## Distance to the site's neighbours and change in volume per atom across point defects in crystals that contain silicon

This table holds calculated values of distance to the site's neighbours and change in volume per atom for 6 point defects in crystals that contain silicon. The calculations used vdW-DF3-opt2 and were run in Quantum ESPRESSO 7.5.

| crystal | crystal structure | defect | mean distance to neighbours (Å) | change in volume (%) |
|---|---|---|---|---|
| Si | Ia-3 | Bi-doped, cell of 64 atoms | 2.715 | 1.0 |
| CoSi2 | fluorite | Na-doped, cell of 24 atoms | 2.458 | 2.9 |
| CdCuAgSiTe4 | I-4 | Ga-doped, cell of 40 atoms | 2.645 | 0.2 |
| AlAgSiO4 | I-4 | Ge-doped, cell of 35 atoms | 1.793 | 1.7 |
| SiC | P6_3mc | 25% Ag | 2.170 | 8.4 |
| BaSi2 | CdI2 type | 5.56% Na | 3.215 | -0.4 |

As the change in volume per atom grows, the distance to the site's neighbours tends to fall, though not in every case. An exception appears between Bi-doped Si (change in volume per atom 1.0 %, distance to the site's neighbours 2.715 Å) and Ga-doped CdCuAgSiTe4 (change in volume per atom 0.2 %, distance to the site's neighbours 2.645 Å). The change in volume per atom is larger for Bi-doped Si, but its distance to the site's neighbours is larger. At the top of the change in volume per atom range stands SiC with 25% Ag with 8.4 %. At the bottom stands BaSi2 with 5.56% Na with -0.4 %.